Formation energy, refractive index and effective electron mass for crystals of space group Cm

Calculated values (r2SCAN, the unnamed code) of the formation energy, refractive index and effective electron mass are tabulated for 9 crystals of space group Cm.

```
crystal,formation energy (eV/atom),long-wavelength refractive index,electron mass (mₑ)
Mg2PbTe2Se,-0.88,2.5,0.59
CaMg2ZnCd2S6,-1.33,2.1,0.24
La4C4S3O,-1.53,2.3,2.31
Sc3Ga2InN6,-1.09,2.9,0.49
Sc2AlIn3N6,-0.89,2.5,0.21
GaIn3Te2S4,-0.67,2.3,0.25
CaMg2ZnCd2Se6,-1.19,2.3,0.18
La2SiGeO7,-3.09,1.8,0.55
CaMg2ZnCd2O6,-2.09,1.9,0.29
```

The highest refractive index in the table is found for Sc3Ga2InN6 (2.9), the lowest for La2SiGeO7 (1.8). A higher refractive index tends to go with a higher formation energy, though not in every case. Against the tendency, the formation energy of Sc3Ga2InN6 is lower than that of GaIn3Te2S4 (-1.09 eV/atom against -0.67 eV/atom), although Sc3Ga2InN6 has the higher refractive index (2.9 against 2.3). With only one element changing down its group, the refractive index increases throughout: CaMg2ZnCd2O6 1.9, CaMg2ZnCd2S6 2.1, CaMg2ZnCd2Se6 2.3. Split by whether they contain oxygen, the crystals give mean refractive indices of 2.0 (3 crystals) and 2.4 (the rest). Calculations of this kind do not show whether all of these crystals can be made. Some of them exist only on paper.